### Computed formation energy, mean nearest-neighbour distance and minimum optical phonon frequency of crystals of space group Amm2 that contain nitrogen

This table collects calculated formation energy, mean nearest-neighbour distance and minimum optical phonon frequency for 6 crystals of space group Amm2 that contain nitrogen. The method throughout is PET-OMAD-S+D3(BJ), and the program is UPET 0.3.1.

```
crystal	formation energy (eV/atom)	mean nearest-neighbour distance (Å)	min. optical phonon at Γ (cm⁻¹)
ScB7N8	-1.0452	1.4752	-304
InB7N8	-0.8406	1.4760	-214
Al2GaB3N6	-0.3276	1.6624	-279
Sc2Al3GaN6	-1.4402	2.0097	177
Sc2Al3InN6	-1.3234	2.0334	83
YSc2Al3N6	-1.5826	2.0409	-190
```

As a rule, crystals with a larger mean nearest-neighbour distance have a lower formation energy, though the tendency is not strict. Compare Al2GaB3N6 with ScB7N8: the mean nearest-neighbour distance of Al2GaB3N6 is larger (1.6624 Å against 1.4752 Å), while its formation energy is higher (−0.3276 eV/atom against −1.0452 eV/atom). This runs against the tendency. Of the crystals listed, YSc2Al3N6 has the largest mean nearest-neighbour distance, at 2.0409 Å, and ScB7N8 has the smallest mean nearest-neighbour distance, at 1.4752 Å.

The frequencies in this table follow the common convention that imaginary values are printed with a minus sign. Whenever one appears, the structure it belongs to is not stable in this form.